### Table of density, mean nearest-neighbour distance and bulk modulus for crystals of space group Pm

This table contains 10 crystals of space group Pm together with their density, mean nearest-neighbour distance and bulk modulus, each calculated with PET-OMat-S as implemented in UPET.

\begin{tabular}{lrrr}
\hline
crystal & density (g/cm³) & mean nearest-neighbour distance (Å) & bulk modulus (GPa) \\
\hline
Cs3KAg2Sb2 & 4.4 & 3.2869 & 13 \\
Sr2VSbO6 & 4.6 & 2.0187 & 70 \\
Ca2Ga3Ag3 & 5.9 & 2.8713 & 50 \\
Ti2Mo2Si3Ge & 6.0 & 2.5725 & 151 \\
ZrHfNi2Si4 & 7.2 & 2.4636 & 140 \\
Hf3Ti4TaSi8 & 7.4 & 2.5274 & 153 \\
CoRuSiGe & 8.0 & 2.3856 & 177 \\
Ni3PtSi3Ge & 8.2 & 2.3404 & 157 \\
Ta4Nb2CN5 & 11.7 & 2.1015 & 297 \\
CoIrW2Mo4 & 13.7 & 2.5138 & 265 \\
\hline
\end{tabular}

In general, the bulk modulus is higher where the density is higher. An exception is Ca2Ga3Ag3: its density is higher than that of Sr2VSbO6 (5.9 g/cm³ against 4.6 g/cm³), yet its bulk modulus is lower (50 GPa against 70 GPa). Of the crystals in the table, Ta4Nb2CN5 has the highest bulk modulus (297 GPa) and Cs3KAg2Sb2 the lowest bulk modulus (13 GPa).

The calculations give no information on the synthesizability of all of these crystals. Several exist only as computed structures.